Defect formation energy and maximum shift of a host atom in a set of point defects in crystals that contain scandium

Below you'll find defect formation energy and maximum shift of a host atom of 11 point defects in crystals that contain scandium, as calculated with SevenNet-l3i5 in SevenNet.

```
crystal,crystal structure,defect,defect formation energy (eV),max. shift of a host atom (Å)
ScAl3N4,Pm-3m,"N vacancy (next to 6 Al), cell of 31 atoms",4.9,0.0
Y3ScO6,R3,"O vacancy (site 1 of 2), cell of 29 atoms",7.2,0.1
Sc2GaInO6,P-3m1,"Ga-on-Sc antisite, cell of 30 atoms",3.6,0.1
ScNiSb,half-Heusler,"Sb interstitial, cell of 25 atoms",4.0,0.2
YSc2InN4,C2/m,"In vacancy, cell of 31 atoms",2.5,0.2
ScInCdO4,R3m,"Cd interstitial, cell of 29 atoms",3.4,0.2
LuScBiSb,R3m,"Bi vacancy, cell of 27 atoms",2.4,0.3
Sc3In2N5,C2/m,"N vacancy (next to 1 In and 5 Sc), cell of 29 atoms",3.1,0.3
Sc4Ir7Si6,Im-3m,"Si vacancy, cell of 33 atoms",2.6,0.3
Sc3Al3Ga2P8,Cmm2,"Ga-on-P antisite (next to 2 Al, 1 Ga and 1 Sc), cell of 32 atoms",2.0,0.4
YSc2Al3N6,C2,"N interstitial, cell of 37 atoms",0.8,0.7
```

In general, a higher defect formation energy goes with a smaller maximum shift of a host atom in this table. Against the tendency, the N vacancy in Sc3In2N5 and the In vacancy in YSc2InN4 stand the other way round in maximum shift of a host atom: the N vacancy in Sc3In2N5 has the higher defect formation energy (3.1 eV vs. 2.5 eV), but a maximum shift of a host atom of 0.3 Å, which is larger than 0.2 Å. The O vacancy in Y3ScO6 has the highest defect formation energy here (7.2 eV), and the N interstitial in YSc2Al3N6 the lowest (0.8 eV).